This entry records band gaps of 15 crystals of three elements. The values were calculated with r2SCAN, using VASP. The crystal structures had been relaxed with rVV10 beforehand. Unlike the other columns, the mean atomic mass followed directly from the formula.

| crystal | structure | mean atomic mass (u) | band gap (eV) |
|---|---|---|---|
| AlB5N6 | P-62m | 14 | 4.4 |
| ZnWO4 | P2/c | 52 | 3.2 |
| MgGe3O4 | Amm2 | 38 | 1.6 |
| GeSnSe2 | Pmc2_1 | 87 | 1.0 |
| WMoTe4 | P-6m2 | 132 | 0.9 |
| W2Te3Se | P3m1 | 138 | 0.8 |
| W4Te7Se | P3m1 | 142 | 0.6 |
| CdZnS2 | P-6m2 | 60 | 0.5 |
| W2Te3Se | P-3m1 | 138 | 0.5 |
| PtTeO | P3m1 | 113 | 0.0 |
| NbMoTe4 | P-6m2 | 117 | 0.0 |
| OsBrN | P-6m2 | 95 | 0.0 |
| WBrN | P-6m2 | 93 | 0.0 |
| NbVS4 | P-6m2 | 45 | 0.0 |
| B2SbN | P-3m1 | 39 | 0.0 |

In this set, band gap and mean atomic mass appeared unrelated.